## Computed density of states near the Fermi level, formation energy, band gap and volume per atom for a set of crystals of space group Imm2

For 10 crystals of space group Imm2, the density of states near the Fermi level, formation energy, band gap and volume per atom listed here were calculated with r2SCAN, using the unnamed plane-wave code.

```
crystal      DOS within 0.2 eV of the Fermi level (states/eV per atom)  formation energy (eV/atom)  band gap (eV)  volume per atom (Å³)
Si2Ge3C                                                          0.031                       0.187          0.000                  17.6
Al2In2Sb3As                                                      0.437                      -0.021          0.000                  25.0
Si2GeSn2                                                         0.037                       0.138          0.000                  26.1
GaIn4Bi2P3                                                       0.050                      -0.183          0.000                  29.2
Ti2NbMoN2                                                        0.850                      -1.017          0.000                  12.8
VMoN2                                                            0.477                      -0.915          0.000                   9.3
VWN2                                                             0.506                      -0.859          0.000                   9.4
AlGa2AsN2                                                        0.029                      -0.530          0.000                  14.2
Cu2SnS3                                                          0.043                      -0.442          0.000                  20.0
Cu2SnTe3                                                         0.092                      -0.173          0.000                  28.7
```

Across the table, the volume per atom is largest for GaIn4Bi2P3 (29.2 Å³) and smallest for VMoN2 (9.3 Å³). As a rule, the formation energy tends to be higher where the volume per atom is larger. Against this tendency, GaIn4Bi2P3 has a larger volume per atom than Si2Ge3C (29.2 Å³ against 17.6 Å³) but a lower formation energy (-0.183 eV/atom against 0.187 eV/atom). On average, the volume per atom is 11.4 Å³ for the 4 crystals that contain nitrogen, against 24.4 Å³ for the rest.